Young's modulus, minimum optical phonon frequency and volume per atom of crystals that contain nitrogen

PET-OMat-S calculations in UPET gave the Young's modulus, minimum optical phonon frequency and volume per atom listed here for 6 crystals that contain nitrogen.

```
crystal    structure  Young's modulus (GPa)  min. optical phonon at Γ (cm⁻¹)  volume per atom (Å³)
Nb2W2CN         P4mm                  360.6                           117.50                 13.01
Sc3Ga2N5        C2/m                  289.6                           -52.21                 10.94
Au4N3Cl3          C2                   52.7                            61.33                 19.86
Y5Al3N8         C2/m                  184.2                          -116.29                 12.96
Ga2InSbN2       Imm2                   98.5                            60.35                 17.76
WMo5N6          C2/m                  536.7                           127.52                 10.07
```

Volume per atom and Young's modulus mostly run opposite: a larger volume per atom usually comes with a lower Young's modulus. Nb2W2CN goes against this: its volume per atom is larger than that of Sc3Ga2N5 (13.01 Å³ against 10.94 Å³), yet its Young's modulus is higher (360.6 GPa against 289.6 GPa). The volume per atom ranges from 10.07 Å³ for WMo5N6 to 19.86 Å³ for Au4N3Cl3. In this table a negative frequency denotes an imaginary mode. Its presence means the structure is unstable as given.